**Surface energy and mean nearest-neighbour distance for films with (010) faces**

Below are surface energy and mean nearest-neighbour distance of 10 films with (010) faces, all computed with PET-OMat-S in UPET 0.3.1.

| crystal | crystal structure | film | surface energy (J/m²) | mean nearest-neighbour distance (Å) |
|---|---|---|---|---|
| Ga(010) | Cmce | 11.5 Å | 0.696 | 2.62 |
| VCo2WSi2(010) | Pmc2_1 | 20.4 Å | 2.765 | 2.34 |
| Co2Ge(010) | Pnma | 5.7 Å | 1.763 | 2.42 |
| AlIn2SbAs2(010) | Imm2 | 8.6 Å | 0.477 | 2.63 |
| TaW(010) | P2/m | 6.8 Å | 2.742 | 2.71 |
| NbSn2(010) | Fddd | 7.4 Å | 1.100 | 2.86 |
| TaVO5(010) | P2_1/m | 5.6 Å | 0.513 | 1.79 |
| Zn2Cd3S5(010) | Cm | 5.9 Å | 0.384 | 2.39 |
| Ni2Ge(010) | Pnma | 5.7 Å | 1.558 | 2.39 |
| Al3CoNi2(010) | Cmmm | 18.4 Å | 1.556 | 2.46 |

The mean nearest-neighbour distance does not follow the surface energy in any clear way. The largest mean nearest-neighbour distance belongs to NbSn2(010) (2.86 Å), the smallest to TaVO5(010) (1.79 Å).